A look at the density and volume per atom of crystals of three elements

I ran PET-OMAD-S calculations in UPET for 15 crystals of three elements, and the table collects the resulting density and volume per atom. Unlike the other values, the mean atomic mass comes straight from the chemical formula.

\begin{tabular}{lrrrr}
\hline
crystal & structure & density (g/cm³) & volume per atom (Å³) & mean atomic mass (u) \\
\hline
Ta2Co3Mo3 & Amm2 & 12.224 & 14.036 & 103.32 \\
TaV4Mo & F-43m & 9.382 & 14.180 & 80.11 \\
PdSeS & P2\_13 & 6.666 & 18.057 & 72.48 \\
RbAg3Cl4 & Pm-3m & 4.870 & 23.481 & 68.86 \\
Zr3TaC4 & Pm-3m & 8.575 & 12.168 & 62.83 \\
Zr2RuN3 & P-3m1 & 8.289 & 10.869 & 54.26 \\
K2PtCl6 & P4/mnc & 3.490 & 25.690 & 54.00 \\
HfTiO4 & Pmmm & 7.049 & 11.400 & 48.39 \\
K2BrCl & C2/m & 2.456 & 32.715 & 48.39 \\
Sc2SeN & P4/mmm & 4.915 & 15.447 & 45.72 \\
TeSeO4 & Ima2 & 4.848 & 15.447 & 45.09 \\
AlSbN2 & R-3m & 6.385 & 11.492 & 44.19 \\
Ti2AlSi3 & Amm2 & 4.014 & 14.270 & 34.50 \\
MgZnO2 & C2/m & 5.294 & 9.543 & 30.42 \\
ZrSi2O6 & C2 & 2.864 & 15.681 & 27.04 \\
\hline
\end{tabular}

The volumes per atom range from 9.543 Å³ for MgZnO2 up to 32.715 Å³ for K2BrCl. I see a general tendency for the density to be lower when the volume per atom is larger. It is a tendency, not a law. The tendency does not hold for TaV4Mo compared with MgZnO2. Although the volume per atom of TaV4Mo is larger (14.180 Å³ against 9.543 Å³), its density, 9.382 g/cm³, is higher than the 5.294 g/cm³ of MgZnO2. I find the comparison between TaV4Mo and MgZnO2 instructive. TaV4Mo packs its atoms less tightly, but each weighs 80.11 u on average, against 30.42 u for MgZnO2. Since density is the mean atomic mass divided by the volume per atom, that heavier mass is what makes TaV4Mo the denser crystal. The 3 crystals that contain chlorine average 27.295 Å³ in volume per atom. The remaining ones average 13.549 Å³.